### Computed band gap and ionisation energy across films with (11-20) faces

Each of the 13 films with (11-20) faces in the table was calculated with r2SCAN+D3(BJ)-ATM in the unnamed plane-wave code, and the columns give the resulting band gap and ionisation energy.

<table>
<tr><th>crystal</th><th>crystal structure</th><th>film</th><th>band gap (eV)</th><th>ionisation energy (eV)</th></tr>
<tr><td>Ca2NCl(11-20)</td><td>R-3m</td><td>7.2 Å</td><td>1.5</td><td>2.9</td></tr>
<tr><td>Sc3AlN4(11-20)</td><td>R-3m</td><td>4.6 Å</td><td>0.2</td><td>3.4</td></tr>
<tr><td>MgZnO2(11-20)</td><td>R-3m</td><td>7.5 Å</td><td>1.2</td><td>4.9</td></tr>
<tr><td>Ga2SbP(11-20)</td><td>R3m</td><td>8.3 Å</td><td>1.1</td><td>5.1</td></tr>
<tr><td>Ga2SbAs(11-20)</td><td>P3m1</td><td>8.4 Å</td><td>1.3</td><td>5.2</td></tr>
<tr><td>BP(11-20)</td><td>R-3m</td><td>8.1 Å</td><td>0.5</td><td>5.5</td></tr>
<tr><td>KSrCO3F(11-20)</td><td>P-6m2</td><td>10.5 Å</td><td>4.3</td><td>5.7</td></tr>
<tr><td>MgZn2O3(11-20)</td><td>P3m1</td><td>9.8 Å</td><td>2.1</td><td>5.8</td></tr>
<tr><td>KCaCO3F(11-20)</td><td>P-6m2</td><td>10.3 Å</td><td>4.7</td><td>6.0</td></tr>
<tr><td>ZnAlPS(11-20)</td><td>R3m</td><td>13.4 Å</td><td>2.2</td><td>6.1</td></tr>
<tr><td>LaAlO3(11-20)</td><td>R-3c</td><td>10.7 Å</td><td>4.3</td><td>6.5</td></tr>
<tr><td>SrTa2O6(11-20)</td><td>P-31m</td><td>5.3 Å</td><td>4.9</td><td>6.9</td></tr>
<tr><td>RbSbF6(11-20)</td><td>R-3</td><td>3.9 Å</td><td>6.7</td><td>10.0</td></tr>
</table>

Crystals with a larger band gap mostly have a higher ionisation energy as well, though not without exception. Ca2NCl(11-20) has a larger band gap than BP(11-20) (1.5 eV against 0.5 eV), yet its ionisation energy is lower: 2.9 eV against 5.5 eV. The band gap ranges from 0.2 eV for Sc3AlN4(11-20) to 6.7 eV for RbSbF6(11-20).